**Crystals of space group Pmmm that contain oxygen compared by lattice parameter c and shear modulus**

Here we look at 10 crystals of space group Pmmm that contain oxygen. For each one, the lattice parameter c and shear modulus were computed with PET-OMAD-S, using UPET 0.3.1, and the results are collected in the table.

| crystal | c (Å) | shear modulus (GPa) |
|---|---|---|
| Si3GeO8 | 6.036 | 184.01 |
| TiSi3O8 | 6.137 | 166.85 |
| W2SiGeO8 | 6.653 | 129.79 |
| Hf2SiGeO8 | 6.549 | 96.36 |
| HfMoO4F2 | 7.832 | 72.31 |
| ZrWO4F2 | 7.923 | 70.58 |
| HfWO4 | 6.870 | 69.61 |
| MoSnO4F2 | 7.779 | 69.05 |
| ZrMoO4F2 | 7.890 | 67.43 |
| ZrTeO4F2 | 7.939 | 60.19 |

- As a rough rule, crystals with a higher shear modulus tend to have a smaller lattice parameter c.
- Not every pair follows this rule. HfMoO4F2 has a higher shear modulus than HfWO4 (72.31 GPa against 69.61 GPa), yet its lattice parameter c is larger: 7.832 Å against 6.870 Å.
- Splitting the table helps here. Crystals that contain silicon, 4 in all, average 144.25 GPa in shear modulus, and the rest average 68.19 GPa.